Results for crystals of space group Imma: mean nearest-neighbour distance, formation energy and Young's modulus

The table below lists the mean nearest-neighbour distance, formation energy and Young's modulus of 13 crystals of space group Imma. All values were calculated with SevenNet-0 in SevenNet.

```
crystal,mean nearest-neighbour distance (Å),formation energy (eV/atom),Young's modulus (GPa)
ZnCdSnO4,2.088,-1.412,117.74
ZnCdSiO4,1.908,-1.682,155.95
ZnCdGeO4,1.996,-1.369,131.16
HfMnCo,2.544,-0.323,106.59
MgZnSnO4,2.047,-1.906,130.60
ZnGeSnO4,2.095,-1.262,99.83
MgAl2O4,1.860,-2.969,275.47
WMoSi4,2.606,-0.494,163.52
MnCo2Sn3,2.626,-0.101,98.49
YMgIr,2.803,-0.532,58.89
BaPdS2,2.620,-1.036,49.03
HfMnW,2.700,-0.246,104.96
AlGaO3,1.859,-2.348,263.64
```

The values of the Young's modulus span the interval between 49.03 GPa, found for BaPdS2, and 275.47 GPa, found for MgAl2O4. The mean nearest-neighbour distance and the Young's modulus vary largely in opposite directions: a larger mean nearest-neighbour distance usually coincides with a lower Young's modulus.

One deviation concerns WMoSi4 and ZnCdSnO4. The mean nearest-neighbour distance is larger for WMoSi4, at 2.606 Å against 2.088 Å, but the Young's modulus of WMoSi4, 163.52 GPa, is higher than that of ZnCdSnO4, 117.74 GPa. The crystals WMoSi4 and BaPdS2 are almost equal in mean nearest-neighbour distance (2.606 Å and 2.620 Å) but distinctly different in Young's modulus (163.52 GPa and 49.03 GPa). The series ZnCdSiO4 155.95 GPa, ZnCdGeO4 131.16 GPa, ZnCdSnO4 117.74 GPa, in which one element is exchanged for heavier members of its group, shows a Young's modulus that decreases at each step. Among the crystals in the table, 7 contain oxygen. Their mean Young's modulus is 167.77 GPa, compared with 96.91 GPa for the remainder.

These calculations make no statement about whether the crystals can all be obtained, and certain of them are known only as computed structures.